Here we have 9 crystals that contain iron. For each one the table gives the density, Poisson's ratio, degree of spin polarisation near the Fermi level and Debye temperature. These are calculated values, from PBEsol runs in the unnamed plane-wave code.

```json
[
  {"crystal": "AlFeNiIr (Pmmm)", "density (g/cm³)": 11.2, "Poisson's ratio": 0.329, "degree of spin polarisation (%)": 54.19, "elastic Debye temperature (K)": 394},
  {"crystal": "FeCo3 (Cu3Au type)", "density (g/cm³)": 9.1, "Poisson's ratio": 0.306, "degree of spin polarisation (%)": 52.34, "elastic Debye temperature (K)": 500},
  {"crystal": "Fe3Ag (Cu3Au type)", "density (g/cm³)": 9.1, "Poisson's ratio": 0.344, "degree of spin polarisation (%)": 63.30, "elastic Debye temperature (K)": 377},
  {"crystal": "FePbO2 (P4/mmm)", "density (g/cm³)": 8.9, "Poisson's ratio": 0.296, "degree of spin polarisation (%)": 64.33, "elastic Debye temperature (K)": 342},
  {"crystal": "Fe2N3 (P-3m1)", "density (g/cm³)": 6.3, "Poisson's ratio": 0.262, "degree of spin polarisation (%)": 39.32, "elastic Debye temperature (K)": 770},
  {"crystal": "Al3Fe4 (I4/mmm)", "density (g/cm³)": 5.9, "Poisson's ratio": 0.279, "degree of spin polarisation (%)": 20.27, "elastic Debye temperature (K)": 491},
  {"crystal": "Ba2Fe2H2Se2O (I4/mmm)", "density (g/cm³)": 5.8, "Poisson's ratio": 0.269, "degree of spin polarisation (%)": 54.78, "elastic Debye temperature (K)": 298},
  {"crystal": "Li2FeO2 (Immm)", "density (g/cm³)": 3.6, "Poisson's ratio": 0.271, "degree of spin polarisation (%)": 99.80, "elastic Debye temperature (K)": 608},
  {"crystal": "MnFeF6 (R-3)", "density (g/cm³)": 3.4, "Poisson's ratio": -0.068, "degree of spin polarisation (%)": 34.86, "elastic Debye temperature (K)": 361}
]
```

Start with the extremes. Fe3Ag has the highest Poisson's ratio in the table, at 0.344. MnFeF6 has the lowest, at -0.068. The Poisson's ratio and the density tend to rise together in this table. A crystal with a higher Poisson's ratio will most often have a higher density. A few may break the pattern. The trend does not hold for every pair. Compare Li2FeO2 with Fe2N3. The Poisson's ratio of Li2FeO2 is 0.271, that of Fe2N3 is 0.262. But the density of Li2FeO2 is lower, at 3.6 g/cm³ against 6.3 g/cm³.